Calculations with r2SCAN in the unnamed code gave the density of states near the Fermi level, defect formation energy and maximum shift of a host atom of 15 point defects in crystals that contain palladium, which the table reports.

| crystal | crystal structure | defect | DOS within 0.4 eV of the Fermi level (states/eV per atom) | defect formation energy (eV) | max. shift of a host atom (Å) |
|---|---|---|---|---|---|
| Co3PdSi8 | Cmmm | N interstitial, cell of 25 atoms | 0.226 | 1.43 | 0.496 |
| Ba2Hg3Pd7O14 | C2/m | O vacancy (site 5 of 5), cell of 25 atoms | 0.223 | 1.91 | 0.406 |
| LuInPd | P-62m | Pd vacancy (next to 6 In and 3 Lu), cell of 26 atoms | 0.532 | 1.45 | 0.313 |
| AgPd2Sn | P4/mmm | He interstitial, cell of 33 atoms | 0.437 | 2.74 | 0.242 |
| Ga5Pd | I4/mcm | Pd-on-Ga antisite (9-fold site), cell of 48 atoms | 0.269 | 0.65 | 0.205 |
| PdTe2 | CdI2 type | Te vacancy, cell of 26 atoms | 0.487 | 1.36 | 0.202 |
| Ni3PdSi4 | Pm | Si vacancy (site 2 of 4), cell of 31 atoms | 0.268 | 1.41 | 0.197 |
| NiCuPd4Sn2 | Pmmm | Sn-on-Pd antisite (site 1 of 3), cell of 32 atoms | 0.468 | 1.64 | 0.183 |
| TiPd5Si | P4/mmm | Pd interstitial, cell of 29 atoms | 0.331 | 1.38 | 0.171 |
| Cu3Au4PdSn4 | C2/m | Pd-on-Cu antisite (site 1 of 3), cell of 36 atoms | 0.333 | -0.76 | 0.165 |
| MnPd2 | Pnma | Pd vacancy (site 1 of 2), cell of 23 atoms | 0.339 | 0.97 | 0.107 |
| PdPtGe | Pm | Pt-on-Pd antisite (site 1 of 3), cell of 27 atoms | 0.216 | 0.35 | 0.103 |
| LaScPd6 | P4/mmm | Sc-on-La antisite, cell of 32 atoms | 0.458 | -0.10 | 0.103 |
| PdPtW | Imm2 | Pd-on-W antisite, −1.2% biaxial strain in the (001) plane, cell of 27 atoms | 0.593 | 0.54 | 0.057 |
| CuPd2Sn | Pmmm | H interstitial, cell of 33 atoms | 0.428 | 0.07 | 0.026 |

In most cases, a higher defect formation energy goes with a larger maximum shift of a host atom. The Pd-on-W antisite in PdPtW and the Pd-on-Cu antisite in Cu3Au4PdSn4 depart from this tendency. The defect formation energy of the Pd-on-W antisite in PdPtW is higher (0.54 eV against -0.76 eV), but its maximum shift of a host atom is smaller (0.057 Å against 0.165 Å).

For the N interstitial in Co3PdSi8 and the Si vacancy in Ni3PdSi4, the defect formation energy nearly coincides (1.43 eV, 1.41 eV), while the maximum shift of a host atom separates them (0.496 Å, 0.197 Å). Splitting the table gives 3 crystals that contain silicon, with a mean maximum shift of a host atom of 0.288 Å. The other crystals average 0.176 Å.

Only neutral defects are considered. Atoms removed or added are exchanged with the pure elements.